# Table of ionisation energy, electron affinity and minimum direct gap for films with (110) faces

Here we compare 14 films with (110) faces. We calculate their ionisation energy, electron affinity and minimum direct gap with LAK, using VASP 6.6.1. All structures here are relaxed beforehand with r2SCAN.

```
crystal       crystal structure    film  ionisation energy (eV)  electron affinity (eV)  minimum direct gap (eV)
BeSiAs2(110)              I-42d  15.1 Å                   5.464                     4.6                     1.45
InAs(110)           zinc blende   6.4 Å                   5.176                     4.3                     1.22
HgS(110)            zinc blende   4.2 Å                   5.795                     4.3                     1.51
Nb2O5(110)                 C2/m   3.7 Å                   7.091                     4.1                     3.10
TiCoSb(110)        half-Heusler  12.5 Å                   4.407                     4.0                     0.43
ScNiSb(110)        half-Heusler  12.8 Å                   3.896                     3.7                     0.23
SnPbTe2(110)             P4/mmm  12.7 Å                   4.088                     3.4                     0.73
CaC2(110)                I4/mmm  16.2 Å                   5.247                     3.3                     2.11
Ca2AuBi(110)            Heusler   5.3 Å                   3.328                     3.1                     0.51
AlN(110)            zinc blende   7.8 Å                   5.661                     2.8                     3.36
AlPO4(110)               C222_1  10.2 Å                   8.518                     2.6                     5.97
SrCaTe2(110)             P4/mmm  12.9 Å                   4.835                     2.5                     2.35
Li4HN(110)               I4_1/a   6.8 Å                   3.441                     1.6                     1.99
LiCl(110)             rock salt   8.9 Å                   7.066                     1.4                     5.69
```

The minimum direct gap ranges from 0.23 eV for ScNiSb(110) to 5.97 eV for AlPO4(110). Where the minimum direct gap is larger, the ionisation energy tends to be higher too. Compare SrCaTe2(110) and BeSiAs2(110). The minimum direct gap of SrCaTe2(110) is larger, 2.35 eV against 1.45 eV, but its ionisation energy is lower: 4.835 eV against 5.464 eV.